We calculate the minimum direct gaps of 15 crystals of space group R3m with LDA, using VASP 6.6.1, and collect the results in the table below. A relaxation with PBE precedes these calculations and fixes the structures. The column for the mean atomic mass follows from each formula and needs no calculation.

| crystal | minimum direct gap (eV) | mean atomic mass (u) |
|---|---|---|
| CdPbSeS | 1.04 | 107.7 |
| GeTe | 0.74 | 100.1 |
| GeSnTeSe | 0.40 | 99.5 |
| MgCdTe2 | 1.06 | 98.0 |
| ZnCdTeSe | 0.38 | 96.1 |
| Y4CdAs4S | 1.37 | 80.0 |
| MgZn3CdSe5 | 0.70 | 72.8 |
| LiGaAsI | 0.56 | 69.6 |
| TiSnPb2O6 | 2.54 | 67.7 |
| Mg2AsI | 0.54 | 62.6 |
| GaAlAs2 | 0.48 | 61.6 |
| NaAgBrCl | 2.00 | 61.6 |
| SrSnS3 | 0.52 | 60.5 |
| MgZn3CdS5 | 1.41 | 49.3 |
| MgZn3CdO5 | 0.37 | 41.3 |

The minimum direct gap spans from 0.37 eV for MgZn3CdO5 to 2.54 eV for TiSnPb2O6. For these crystals, knowing the mean atomic mass tells us little about the minimum direct gap.